### Table of electron affinity and band gap for films with (001) faces

Each row gives the electron affinity and band gap of one of 19 films with (001) faces, as calculated with HSE06@PBE in GPAW. Structures had been relaxed with PBE before these calculations.

```
crystal          crystal structure                     film  electron affinity (eV)  band gap (eV)
Rb2K3F5(001)                     –  14 Å, Rb at the surface                    0.60            6.5
PbF2(001)                     Pnma                    7.8 Å                    2.00            5.7
ZrGeO4(001)                      –   11 Å, O at the surface                    3.27            5.6
HfO2(001)                     Pbca                   10.2 Å                    3.08            5.3
HfGeO4(001)                 I4_1/a                    7.9 Å                    3.67            5.2
WPbO4(001)                  I4_1/a                    6.1 Å                    3.35            4.9
SnF2(001)                 P4_12_12                    8.5 Å                    1.76            4.8
Rb2KI3(001)                      –  11 Å, Rb at the surface                    1.37            4.8
NbInO4(001)                   P2/c                    7.8 Å                    3.54            4.3
MoPbO4(001)                 I4_1/a                   15.4 Å                    3.94            4.1
ZrHfO4(001)                   P2_1                   10.6 Å                    1.34            4.1
MgTa2O6(001)              P4_2/mnm                    4.6 Å                    5.18            3.6
MgGeO3(001)                   C2/c                    7.7 Å                    4.28            3.5
Na4SnS4(001)               P-42_1c                    7.0 Å                    3.61            3.0
Na3AsS4(001)               P-42_1c                   18.0 Å                    3.92            2.7
GeSnO4(001)                 P2_1/c                   10.3 Å                    5.94            2.7
SnO2(001)                   rutile                    6.5 Å                    6.13            2.2
BaAg2SnSe4(001)               I222                   12.9 Å                    4.04            1.4
ZnP2(001)                   P2_1/c                   11.2 Å                    4.74            0.9
```

Where the band gap is larger, the electron affinity is mostly smaller. The tendency fails for HfGeO4(001) and ZrHfO4(001). Although HfGeO4(001) has the larger band gap (5.2 eV against 4.1 eV), its electron affinity is larger (3.67 eV against 1.34 eV). ZrGeO4(001) has a larger band gap than Rb2KI3(001) (5.6 eV against 4.8 eV), yet a larger electron affinity (3.27 eV against 1.37 eV). This pair is a further exception. Averaged over the 3 crystals that contain fluorine, the electron affinity is 1.45 eV. For the remaining crystals it is 3.84 eV.